## Crystals of three elements: volume per atom and density

For 16 crystals of three elements, the volume per atom and density given here were computed with PBE, using the unnamed code. The volumes calculated with PBE are usually slightly too large, so the resulting densities are slightly too low.

| crystal | volume per atom (Å³) | density (g/cm³) |
|---|---|---|
| Cd2BiO2 (P4/mmm) | 21.56 | 7.175 |
| KMgBe6 (R-3m) | 16.88 | 1.445 |
| Li3TlF2 (R-3m) | 18.04 | 4.038 |
| MgCd2S3 (I-4m2) | 25.00 | 3.823 |
| CaLi2Sc2 (P4/mmm) | 25.32 | 1.887 |
| PtICl (P3m1) | 30.62 | 6.462 |
| Al4Co3Ni (Im-3m) | 11.76 | 6.059 |
| ScPt3S (P4mm) | 18.13 | 12.130 |
| Ga2SnO2 (I4/mmm) | 16.64 | 5.791 |
| Zr2HfSi2 (P-3m1) | 25.37 | 5.461 |
| Cd2SO (P-4m2) | 21.00 | 5.395 |
| TiSn2Te4 (P6mm) | 29.88 | 6.317 |
| Al4CoNi3 (P4/mmm) | 12.02 | 5.923 |
| BiSbS4 (P-3m1) | 27.30 | 4.652 |
| Y3AlN4 (Pm-3m) | 13.65 | 5.318 |
| MgSi4N (P6/mmm) | 26.32 | 1.584 |

Across these crystals, knowing the volume per atom says little about the density. To obtain the density in g/cm³, the mean atomic mass in u is divided by the volume per atom in Å³ and the result is multiplied by 1.6605. Although Li3TlF2 and ScPt3S are almost equal in volume per atom (18.04 Å³ and 18.13 Å³), they differ markedly in density (4.038 g/cm³ and 12.130 g/cm³).